This table gathers 10 crystals with the cubic perovskite structure and gives the formation energy and lattice parameter a of each, as PBEsol predicts them in VASP 6.6.1.

```
crystal  formation energy (eV/atom)   a (Å)
BaNaF3                        -3.30  4.1898
TiBiO3                        -2.10  3.9220
MnTlF3                        -2.09  4.2075
NdVO3                         -2.99  3.8044
KCuH3                         -0.01  3.6684
BaInH3                        -0.11  4.2378
EuNbO3                        -2.92  4.0051
MgVO3                         -2.28  3.7136
TiClF3                        -2.39  3.9518
CsMnF3                        -2.53  4.3006
```

We find no obvious pattern linking the formation energy to the lattice parameter a across the table. The highest formation energy belongs to KCuH3 (-0.01 eV/atom) and the lowest to BaNaF3 (-3.30 eV/atom).